Maximum zone-centre phonon frequency without LO shift, minimum optical phonon frequency and mean nearest-neighbour distance, computed for crystals that contain oxygen

This table covers 14 crystals that contain oxygen. Their maximum zone-centre phonon frequency without LO shift, minimum optical phonon frequency and mean nearest-neighbour distance were calculated with BEEF-vdW using VASP.

```
crystal            structure  max. phonon at Γ, no LO shift (cm⁻¹)  min. optical phonon at Γ (cm⁻¹)  mean nearest-neighbour distance (Å)
Ca2SiO4               I4/mmm                                683.06                           185.18                                1.964
Li2O            antifluorite                                594.51                           448.00                                2.004
BaBiAsO6                P312                                607.98                            86.41                                2.014
Mg2NbAlO6              Fm-3m                                923.86                          -312.13                                2.035
LuGaO3      cubic perovskite                                726.57                          -167.00                                2.075
YGaO3       cubic perovskite                                714.35                          -170.73                                2.081
SnO2                  rutile                                703.88                           109.98                                2.097
ScAuO2                  R-3m                                618.17                           105.77                                2.100
Sr2Sb2S3O2              C2/m                                613.00                           -80.39                                2.358
Bi2SO2                  Pnnm                                510.45                            21.60                                2.390
Zr2Hf2O               P4/mmm                                437.97                           105.24                                2.448
Y2Sc2O                P4/mmm                                416.44                           121.62                                2.530
Y3GaO                  Pm-3m                                414.96                           106.63                                2.553
Y3ScO                  Pm-3m                                302.01                           137.34                                2.642
```

Of the crystals listed, Y3ScO has the largest mean nearest-neighbour distance, 2.642 Å, and Ca2SiO4 the smallest, 1.964 Å. The maximum zone-centre phonon frequency without LO shift and the mean nearest-neighbour distance mostly move in opposite directions in this table. SnO2 runs against this tendency: its maximum zone-centre phonon frequency without LO shift of 703.88 cm⁻¹ is higher than that of Li2O (594.51 cm⁻¹), yet its mean nearest-neighbour distance, 2.097 Å, is larger than the 2.004 Å of Li2O. A further exception is Mg2NbAlO6: its maximum zone-centre phonon frequency without LO shift of 923.86 cm⁻¹ is higher than the 683.06 cm⁻¹ of Ca2SiO4, yet its mean nearest-neighbour distance of 2.035 Å is larger than that of Ca2SiO4 (1.964 Å).

Where a phonon frequency in the table is negative, it should be read as imaginary. The structure in that case is not stable in this form. Calculations of this kind do not show whether all of these crystals can be made, and some exist only on paper.